### Calculated bulk modulus and volume per atom for a set of crystals that contain tellurium

Gathered in the table are 8 crystals that contain tellurium, together with their bulk modulus and volume per atom as calculated with Quantum ESPRESSO 7.5 using LDA. The column of mean atomic masses derives from the formulas and not from the calculations.

| crystal | structure | mean atomic mass (u) | bulk modulus (GPa) | volume per atom (Å³) |
|---|---|---|---|---|
| Be2TeS | P-4m2 | 44.4 | 79.2 | 17.407 |
| SnTe | rock salt | 123.2 | 50.7 | 30.310 |
| Li5GaTeN2 | P4/mmm | 28.9 | 44.7 | 14.723 |
| LiSbTe2 | R-3m | 96.0 | 38.6 | 26.507 |
| Na2Te | antifluorite | 57.9 | 23.0 | 30.048 |
| K2Te | antifluorite | 68.6 | 16.9 | 41.451 |
| Rb2Te | antifluorite | 99.5 | 15.1 | 46.998 |
| Cs2Te | antifluorite | 131.1 | 13.4 | 53.152 |

In most of these crystals a larger volume per atom is matched by a lower bulk modulus, although this holds as a tendency rather than a rule. A counterexample is provided by SnTe, whose volume per atom is larger than that of LiSbTe2 (30.310 Å³ against 26.507 Å³) while its bulk modulus is higher (50.7 GPa against 38.6 GPa). The comparison of SnTe and Na2Te is instructive: their volumes per atom, 30.310 Å³ and 30.048 Å³, nearly coincide, yet their bulk moduli of 50.7 GPa and 23.0 GPa are clearly apart.